**Crystals that contain boron compared by Young's modulus, Debye temperature and Poisson's ratio**

The table below lists the Young's modulus, Debye temperature and Poisson's ratio of 11 crystals that contain boron, as calculated with PBEsol in GPAW 26.7.0.

```json
[
  {"crystal": "InB2Sb2As (Imm2)", "Young's modulus (GPa)": 137.27, "elastic Debye temperature (K)": 363.42, "Poisson's ratio": 0.230},
  {"crystal": "GaB2SbAs2 (I-4m2)", "Young's modulus (GPa)": 173.28, "elastic Debye temperature (K)": 449.62, "Poisson's ratio": 0.209},
  {"crystal": "GePbB2O6 (R-3)", "Young's modulus (GPa)": 151.33, "elastic Debye temperature (K)": 464.67, "Poisson's ratio": 0.311},
  {"crystal": "InBSb2 (P-4m2)", "Young's modulus (GPa)": 72.39, "elastic Debye temperature (K)": 241.96, "Poisson's ratio": 0.310},
  {"crystal": "Lu2HfB6 (R-3m)", "Young's modulus (GPa)": 475.89, "elastic Debye temperature (K)": 669.76, "Poisson's ratio": 0.128},
  {"crystal": "VBS4 (I-4)", "Young's modulus (GPa)": 29.75, "elastic Debye temperature (K)": 254.71, "Poisson's ratio": 0.291},
  {"crystal": "GaBAs2 (I-42d)", "Young's modulus (GPa)": 169.89, "elastic Debye temperature (K)": 454.48, "Poisson's ratio": 0.216},
  {"crystal": "AlB2Sb3 (Imm2)", "Young's modulus (GPa)": 135.27, "elastic Debye temperature (K)": 380.15, "Poisson's ratio": 0.227},
  {"crystal": "ScHfB4 (Immm)", "Young's modulus (GPa)": 531.59, "elastic Debye temperature (K)": 854.11, "Poisson's ratio": 0.122},
  {"crystal": "ScTi2B6 (R-3m)", "Young's modulus (GPa)": 562.90, "elastic Debye temperature (K)": 1209.14, "Poisson's ratio": 0.114},
  {"crystal": "BBiO4 (I-4)", "Young's modulus (GPa)": 31.68, "elastic Debye temperature (K)": 201.66, "Poisson's ratio": 0.317}
]
```

The highest Poisson's ratio in the table belongs to BBiO4 (0.317), the lowest to ScTi2B6 (0.114). A tendency can be seen for the Poisson's ratio to be lower in those crystals whose Young's modulus is higher. The tendency does not hold for GePbB2O6 and VBS4. With a Young's modulus of 151.33 GPa, GePbB2O6 exceeds VBS4 (29.75 GPa) in this respect, but its Poisson's ratio of 0.311 is higher than that of VBS4, which is 0.291.